The numbers in this table are calculated, not measured: volume per atom, c-axis thermal expansion coefficient at 300 K and density for 12 crystals that contain sulfur, from PET-OMAD-S runs in UPET.

| crystal | volume per atom (Å³) | c-axis thermal expansion coefficient at 300 K (×10⁻⁶/K) | density (g/cm³) |
|---|---|---|---|
| Pb3Te2S (P-3m1) | 30.7 | 126.67 | 8.192 |
| CsLuS2 (R-3m) | 26.9 | 34.66 | 5.747 |
| CdPb2S3 (P-3m1) | 23.6 | 62.22 | 7.318 |
| LiNbS2 (P6_3/mmc) | 15.4 | 24.20 | 4.427 |
| InTlS2 (R-3m) | 23.4 | 37.06 | 6.795 |
| BeHgS2 (R3m) | 19.1 | -12.76 | 5.942 |
| Sn3Te2S (P-3m1) | 28.3 | 70.25 | 6.291 |
| SnPb2SeS2 (P-3m1) | 25.9 | 43.10 | 7.238 |
| BeSO4 (I-4) | 11.9 | -5.36 | 2.436 |
| SiS2 (P3_221) | 21.0 | -10.97 | 2.433 |
| MgPb2S3 (P-3m1) | 22.8 | -28.02 | 6.483 |
| TiS (NiAs type) | 14.3 | 0.08 | 4.656 |

There is a general tendency for a larger volume per atom to come with a larger c-axis thermal expansion coefficient at 300 K. MgPb2S3 and TiS don't fit this. The volume per atom of MgPb2S3 is larger (22.8 Å³ vs. 14.3 Å³), but its c-axis thermal expansion coefficient at 300 K of -28.02 ×10⁻⁶/K is smaller than the 0.08 ×10⁻⁶/K of TiS.